Below are the ionisation energy and minimum direct gap of 6 films that contain nitrogen. All values come from calculations with HSE06+D3(BJ) in VASP 6.6.1. The crystal structures had been relaxed with PBEsol before these calculations.

| crystal | crystal structure | film | ionisation energy (eV) | minimum direct gap (eV) |
|---|---|---|---|---|
| AlN(10-10) | wurtzite | 10.8 Å | 6.50 | 3.9 |
| GeSnN2(010) | Ima2 | 7.7 Å | 5.08 | 2.5 |
| Al2PN(11-20) | P3m1 | 5.2 Å | 5.88 | 2.5 |
| AlGaPN(11-20) | P3m1 | 5.2 Å | 5.94 | 2.2 |
| MgGeN2(11-20) | P3m1 | 9.6 Å | 5.62 | 2.0 |
| InN(11-20) | wurtzite | 7.1 Å | 5.89 | 1.4 |

Between the minimum direct gap and the ionisation energy, no clear relation can be seen in these results. Averaged over the 3 crystals that contain aluminium, the minimum direct gap comes to 2.9 eV. For the others the mean is 2.0 eV.